# Table of transverse speed of sound and mean nearest-neighbour distance for crystals that contain gold

The transverse speed of sound and mean nearest-neighbour distance given here for 11 crystals that contain gold are calculated values, obtained with EAM in LAMMPS.

```
crystal             transverse speed of sound (km/s)  mean nearest-neighbour distance (Å)
Au7Pt (Fm-3m)                                    1.2                               2.8705
TiAu8 (I4/mmm)                                   1.2                               2.8912
Au2PdPt (P2/m)                                   1.4                               2.7878
CuAu3 (Cu3Au type)                               1.5                               2.7868
FeAu3 (C2/m)                                     1.6                               2.7522
AuPt7 (Fm-3m)                                    1.6                               2.7857
Ag3Au (Cu3Au type)                               1.6                               2.8756
Cu6AuPt (Fm-3m)                                  1.7                               2.5963
Cu4AuPd3 (Pmm2)                                  1.8                               2.6442
Ni3Au (Imm2)                                     1.9                               2.5610
Ni3Au (Cu3Au type)                               2.0                               2.5963
```

A higher transverse speed of sound is in general accompanied by a smaller mean nearest-neighbour distance. One departure is seen for Ag3Au, whose transverse speed of sound of 1.6 km/s is higher than the 1.4 km/s of Au2PdPt, while its mean nearest-neighbour distance of 2.8756 Å is larger than the 2.7878 Å of Au2PdPt.